Crystals that contain silver: maximum zone-centre phonon frequency without LO shift, mean nearest-neighbour distance and minimum optical phonon frequency

For 11 crystals that contain silver, the maximum zone-centre phonon frequency without LO shift, mean nearest-neighbour distance and minimum optical phonon frequency were calculated at the AM05 level using SIESTA 5.4.2. The results are collected in the following table. The mean atomic mass column is derived from the formula of each crystal, not calculated.

| crystal | structure | max. phonon at Γ, no LO shift (cm⁻¹) | mean nearest-neighbour distance (Å) | mean atomic mass (u) | min. optical phonon at Γ (cm⁻¹) |
|---|---|---|---|---|---|
| AgAu3O2 | R-3m | 570.15 | 2.08 | 122 | 66.1 |
| NiCu2Ag | P4/mmm | 259.18 | 2.57 | 73 | 117.7 |
| Al2NiAg | Heusler | 291.70 | 2.61 | 55 | 136.3 |
| Cu3Ag | Cu3Au type | 260.34 | 2.62 | 75 | 151.0 |
| InCd2AgSe4 | I-42m | 205.39 | 2.63 | 95 | 35.5 |
| AgInTe2 | I-42d | 165.23 | 2.79 | 119 | 31.6 |
| CaAg5 | P6/mmm | 223.60 | 2.86 | 97 | 37.7 |
| LiAg7 | Fm-3m | 301.87 | 2.86 | 95 | 59.0 |
| LaAg5 | P6/mmm | 219.16 | 2.87 | 113 | 20.7 |
| InAg5 | P-62m | 185.10 | 2.89 | 109 | 75.0 |
| AgPbI3 | Cmcm | 122.05 | 3.09 | 139 | -27.3 |

Of all entries, AgPbI3 has the largest mean nearest-neighbour distance (3.09 Å) and AgAu3O2 the smallest (2.08 Å). Crystals with a higher maximum zone-centre phonon frequency without LO shift tend to have a smaller mean nearest-neighbour distance. An exception: LiAg7 has a higher maximum zone-centre phonon frequency without LO shift than NiCu2Ag (301.87 cm⁻¹ and 259.18 cm⁻¹), but the mean nearest-neighbour distance of LiAg7, 2.86 Å, is larger than that of NiCu2Ag, 2.57 Å. Another counterexample follows from the values for LaAg5 and AgInTe2. The maximum zone-centre phonon frequency without LO shift is 219.16 cm⁻¹ for LaAg5 and 165.23 cm⁻¹ for AgInTe2, and the mean nearest-neighbour distance is 2.87 Å for LaAg5 and 2.79 Å for AgInTe2, so LaAg5 has the higher maximum zone-centre phonon frequency without LO shift but its mean nearest-neighbour distance is larger. In the table, a negative phonon frequency denotes an imaginary frequency. Its presence shows that the structure is not stable in this form.